Calculated volume per atom and density of crystals that contain iron

We calculated the volume per atom and density of 16 crystals that contain iron. The calculations used MACE-MPA-0 and were run in MACE. The calculations do not give the mean atomic mass. It is derived from the formula of each crystal.

```
crystal             volume per atom (Å³)  mean atomic mass (u)  density (g/cm³)
FeCoNi2B2 (Fmm2)                     8.8                 42.30            7.987
FeNi2AsO6 (R3)                      10.0                 34.41            5.702
ScAlFe4N2 (P-6m2)                   10.9                 40.42            6.135
ZrFe2C (Heusler)                    11.3                 53.73            7.864
Fe2CoNi2 (Cm)                       11.4                 57.60            8.421
CrFeNiCu (P4mm)                     11.5                 57.52            8.276
MnFeNi5Pd (Immm)                    12.0                 63.83            8.861
TiFe2BiO6 (R3)                      12.2                 46.45            6.321
Fe2Mo (P6_3/mmc)                    12.2                 69.21            9.399
SrFe2P4O14 (P-1)                    12.9                 26.06            3.356
Fe5NiPt2 (Cmmm)                     13.0                 91.01           11.652
ZrFe6Si3Ge3 (P3m1)                  13.1                 56.03            7.128
Fe3Au (Cu3Au type)                  13.5                 91.13           11.191
Fe3Pt2 (Immm)                       13.7                111.54           13.522
MnFePd5Pt (Pmmm)                    15.1                104.75           11.541
LaFe2Ge2 (I4/mmm)                   17.7                 79.17            7.415
```

- Crystals with a higher mean atomic mass mostly have a larger volume per atom as well.
- An exception to the trend: ZrFe2C has a higher mean atomic mass than SrFe2P4O14 (53.73 u against 26.06 u), but a smaller volume per atom (11.3 Å³ against 12.9 Å³).
- Fe2CoNi2 and TiFe2BiO6 form one more exception. The mean atomic mass is higher for Fe2CoNi2 (57.60 u) than for TiFe2BiO6 (46.45 u). The volume per atom, however, is smaller for Fe2CoNi2. It is 11.4 Å³, compared with 12.2 Å³ for TiFe2BiO6.
- Of the crystals in the table, 6 contain nickel. They average 11.1 Å³ in volume per atom. The remaining crystals average 13.3 Å³.
- The volume per atom ranges from 8.8 Å³ for FeCoNi2B2 to 17.7 Å³ for LaFe2Ge2.